For 11 crystals that contain oxygen, we calculated densities with PBE in CP2K 2026.2. The results are in the table. The mean atomic mass was not computed. It is taken from each formula.

```
crystal              structure  mean atomic mass (u)  density (g/cm³)
Ba6Sr6Pb4SO3              Fmm2                   113             5.46
SnPbSO2                   Amm2                    78             7.16
Sr4TeO3                  Pm-3m                    66             4.48
Lu2YScO6                P4/mmm                    58             6.55
Lu2ScAlO6               P4/mmm                    52             7.53
CrOsW2O12                 Imm2                    50             6.23
BaSr2Zr3O9               P-3m1                    49             5.42
TiZnO3        cubic perovskite                    32             4.72
Sr2SiCO6                   R32                    31             3.22
CrSeO6                    Pmma                    28             2.85
SiO2                    rutile                    20             4.14
```

Across the table, the density ranges from 2.85 g/cm³ for CrSeO6 to 7.53 g/cm³ for Lu2ScAlO6. Where the mean atomic mass is higher, the density is usually higher too.

The trend fails for Ba6Sr6Pb4SO3 and Lu2ScAlO6. Ba6Sr6Pb4SO3 has the higher mean atomic mass of the two, 113 u against 52 u. Still, its density is lower, at 5.46 g/cm³ against 7.53 g/cm³. For Ba6Sr6Pb4SO3, the volume per atom is 34.36 Å³. For Lu2ScAlO6, it is 11.42 Å³. Because density is mean atomic mass divided by volume per atom, this extra room makes Ba6Sr6Pb4SO3 the less dense one despite its heavier atoms. The same holds for Sr4TeO3 and CrOsW2O12. Sr4TeO3 has a higher mean atomic mass than CrOsW2O12 (66 u and 50 u). Its density, however, is lower (4.48 g/cm³ and 6.23 g/cm³). Sr4TeO3 has heavier atoms but is less dense than CrOsW2O12. The reason is that its atoms take up more room: 24.36 Å³ per atom against 13.35 Å³. Density is mean atomic mass over volume per atom.